Work function, density of states near the Fermi level and mean nearest-neighbour distance, computed for films that contain vanadium

We calculated work function, density of states near the Fermi level and mean nearest-neighbour distance for 10 films that contain vanadium with PBE, using VASP 6.6.1, and put the results in the table below.

| crystal | crystal structure | film | work function (eV) | DOS within 0.2 eV of the Fermi level (states/eV per atom) | mean nearest-neighbour distance (Å) |
|---|---|---|---|---|---|
| VMoAs2(10-10) | P-3m1 | 5.7 Å | 4.68 | 0.890 | 2.54 |
| VFe(110) | CsCl type | 6.1 Å | 4.55 | 1.023 | 2.42 |
| VO2(001) | P4_2/mnm | 4.3 Å | 4.93 | 0.353 | 1.81 |
| TiVW2N2(100) | Imm2 | 4.2 Å | 3.75 | 0.846 | 2.09 |
| VN(10-10) | NiAs type | 9.5 Å | 4.23 | 0.624 | 2.02 |
| TiVSi4(010) | Amm2 | 3.5 Å | 4.55 | 1.258 | 2.45 |
| NbVP2(010) | Imm2 | 6.6 Å | 4.27 | 0.653 | 2.43 |
| VNiF(11-20) | R3m | 5.2 Å | 4.22 | 0.776 | 2.09 |
| VNi2(110) | Immm | 10.3 Å | 4.84 | 0.977 | 2.46 |
| TaVN2(11-20) | P-6m2 | 8.6 Å | 4.25 | 0.654 | 2.05 |

Of all the crystals listed, TiVSi4(010) comes out with the highest density of states near the Fermi level, 1.258 states/eV per atom, while VO2(001) has the lowest, 0.353 states/eV per atom. Roughly speaking, crystals with a larger mean nearest-neighbour distance tend to have a higher density of states near the Fermi level too. One exception is NbVP2(010) against TiVW2N2(100): NbVP2(010) has the larger mean nearest-neighbour distance (2.43 Å versus 2.09 Å), but its density of states near the Fermi level is lower, 0.653 states/eV per atom versus 0.846 states/eV per atom. If you only looked at mean nearest-neighbour distance, you'd call VFe(110) (2.42 Å) and NbVP2(010) (2.43 Å) alike. Their density of states near the Fermi level of 1.023 states/eV per atom and 0.653 states/eV per atom says otherwise.